We computed maximum shift of a host atom and density of states near the Fermi level with r2SCAN in VASP for 7 point defects in crystals that contain boron, and the table gives the results.

```
crystal   crystal structure                                       defect  max. shift of a host atom (Å)  DOS within 0.4 eV of the Fermi level (states/eV per atom)
AlBSb2                  R3m           Al-on-B antisite, cell of 28 atoms                          0.296                                                        0.0
TiB2                 P6/mmm             C interstitial, cell of 25 atoms                          0.144                                                        0.2
Sc2BC2               I4/mmm                  C vacancy, cell of 24 atoms                          0.230                                                        0.4
YB4                  P4/mbm                  Y vacancy, cell of 39 atoms                          0.079                                                        0.1
Hf4BN3                Pm-3m             N interstitial, cell of 33 atoms                          0.269                                                        0.2
GaBAsP                 P3m1            P-on-B antisite, cell of 36 atoms                          0.366                                                        0.1
AlPd6BBi                P-6  Pd vacancy (10-fold site), cell of 26 atoms                          0.307                                                        0.3
```

The largest maximum shift of a host atom in the table belongs to the P-on-B antisite in GaBAsP (0.366 Å), the smallest to the Y vacancy in YB4 (0.079 Å). For these crystals, the density of states near the Fermi level does not follow the maximum shift of a host atom in any consistent way.